Crystals of space group P6_3mc that contain sulfur: calculated density and lattice parameter a

The table lists the density and lattice parameter a of 8 crystals of space group P6_3mc that contain sulfur. We calculate all values with r2SCAN+D3(BJ)-ATM in the unnamed code.

\begin{tabular}{lrr}
\hline
crystal & density (g/cm³) & a (Å) \\
\hline
AlS & 2.2 & 3.56 \\
GaS & 3.9 & 3.58 \\
ZnS & 4.2 & 3.80 \\
SnS2 & 4.3 & 3.66 \\
ZnIn2S4 & 4.4 & 3.88 \\
InS & 4.6 & 3.88 \\
CuS & 4.7 & 3.62 \\
WSeS & 8.4 & 3.24 \\
\hline
\end{tabular}

The lattice parameter a and the density show no clear relation in this table. The highest density belongs to WSeS (8.4 g/cm³) and the lowest density to AlS (2.2 g/cm³).